For 12 crystals of space group P-4m2, the density of states near the Fermi level and mean nearest-neighbour distance were calculated at the PBE level using CP2K 2026.2. The results are collected in the following table. Note on the columns: the mean atomic mass is obtained from the formula, not from the calculations.

```
crystal,DOS within 0.2 eV of the Fermi level (states/eV per atom),mean nearest-neighbour distance (Å),mean atomic mass (u)
Na4Tl3Cd,0.276,3.260,102.19
Sb2AsP,0.409,2.731,87.35
HfSnSe4,0.215,2.682,102.18
NbW7,0.462,2.615,172.47
GaSbAs2,0.467,2.612,85.33
InBSb2,0.124,2.513,92.29
HfSiGe2,0.447,2.504,87.96
KCuPbN2,0.820,2.430,67.57
KNbCuN2,0.556,2.249,44.71
ZnSnO2,0.040,2.120,54.02
NbAsO4,0.050,2.031,38.64
CuAgH2O2,0.159,1.433,34.24
```

The mean nearest-neighbour distance and the mean atomic mass tend to rise together: where the mean nearest-neighbour distance is larger, the mean atomic mass is usually higher too. The trend does not hold for every pair. Sb2AsP has the larger mean nearest-neighbour distance (2.731 Å against 2.615 Å), yet its mean atomic mass is lower than that of NbW7 (87.35 u against 172.47 u). A further exception is GaSbAs2. Its mean nearest-neighbour distance is larger than that of HfSiGe2 (2.612 Å against 2.504 Å), yet its mean atomic mass is lower (85.33 u against 87.96 u).

These results say nothing about whether each crystal can be made, and some of the crystals are known only from calculations.